**Minimum direct gaps across crystals of four elements**

We calculated the minimum direct gaps of 11 crystals of four elements with TPSS, using VASP, and collect the values below. The crystal structures had been relaxed with r2SCAN+rVV10 before these calculations. Mean atomic masses are taken from the formulas and do not depend on the calculations.

| crystal | structure | minimum direct gap (eV) | mean atomic mass (u) |
|---|---|---|---|
| TaSn2BiO6 | Pmm2 | 1.74 | 72 |
| Sr2TaBiO6 | Pmm2 | 2.33 | 66 |
| Mo2Te2SeS | P3m1 | 0.98 | 93 |
| SnPHO3 | Cc | 3.68 | 33 |
| ZnCdPb2O4 | P4mm | 1.54 | 82 |
| Ge2Sn2Se3S | Pm | 0.90 | 81 |
| GeSb2Te3Se | Pm | 0.35 | 111 |
| Ca2TaBiO6 | Pmm2 | 2.15 | 57 |
| MgCdPb2O4 | P4mm | 1.66 | 77 |
| TaPb2BiO6 | Pmm2 | 1.61 | 90 |
| GeBiSbTe4 | R3m | 0.56 | 131 |

Crystals with a larger minimum direct gap mostly have a lower mean atomic mass. Compare TaPb2BiO6 and Ge2Sn2Se3S: the minimum direct gap is 1.61 eV for TaPb2BiO6 and 0.90 eV for Ge2Sn2Se3S, while the mean atomic mass is 90 u and 81 u. Against the tendency, the mean atomic mass of TaPb2BiO6 is higher.

Of all entries, SnPHO3 has the largest minimum direct gap, 3.68 eV, and GeSb2Te3Se the smallest, 0.35 eV. Among the 7 crystals that contain oxygen, the minimum direct gap averages 2.10 eV. Outside this group the average is 0.70 eV.